# Ionisation energy, band gap and electron affinity of films that contain mercury, computed values

Listed here are 16 films that contain mercury together with their ionisation energy, band gap and electron affinity, which were computed with PBE using Quantum ESPRESSO.

```
crystal             crystal structure                     film  ionisation energy (eV)  band gap (eV)  electron affinity (eV)
HgWTeO6(100)                  P-42_1m                   10.6 Å                    7.52            2.4                   5.135
Zn2CdHgS4(11-20)                 P3m1                    4.0 Å                    6.02            2.1                   3.875
ZnHgSe2(11-20)                   P3m1                    4.2 Å                    5.82            1.9                   3.903
BeCdHgTe3(11-20)                 P3m1                    4.5 Å                    5.43            1.9                   3.519
ZnCd2Hg2Te5(11-20)                R3m                    4.6 Å                    5.27            1.6                   3.642
TiHgN2(11-20)                    P3m1                    6.9 Å                    4.57            1.4                   3.136
Na6HgPb2O6(110)                     –   7 Å, Pb at the surface                    4.36            1.4                   2.983
ZnCd3HgTe5(11-20)                 R3m                    6.9 Å                    5.21            1.3                   3.934
MgZn3CdHgO6(10-10)                  –  10 Å, Hg at the surface                    6.03            1.2                   4.788
Cu2HgI4(101)                    I-42m                    5.6 Å                    5.35            1.2                   4.141
Cd5HgS6(010)                       Cm                   12.6 Å                    5.86            1.2                   4.652
AlInHgO4(11-20)                   R3m                    8.4 Å                    6.29            1.2                   5.112
CdHgSeS(11-20)                   P3m1                    8.6 Å                    5.80            1.2                   4.642
MgHg4S5(11-20)                    R3m                    6.3 Å                    5.69            1.1                   4.564
CdHgS2(11-20)                       –    8 Å, S at the surface                    5.81            1.1                   4.692
ZnHgBiBr(11-20)                  P3m1                    9.4 Å                    4.66            0.5                   4.172
```

There is a general tendency for the electron affinity to be larger in crystals whose ionisation energy is higher. Zn2CdHgS4(11-20) and MgHg4S5(11-20) go against this: Zn2CdHgS4(11-20) has the higher ionisation energy of the two (6.02 eV against 5.69 eV), yet its electron affinity is smaller (3.875 eV against 4.564 eV). At one end of the range stands HgWTeO6(100), whose electron affinity of 5.135 eV is the largest in the table, and at the other end Na6HgPb2O6(110), with 2.983 eV. Zn2CdHgS4(11-20) and MgZn3CdHgO6(10-10) have nearly the same ionisation energy, 6.02 eV and 6.03 eV, but clearly different values of the electron affinity, 3.875 eV and 4.788 eV.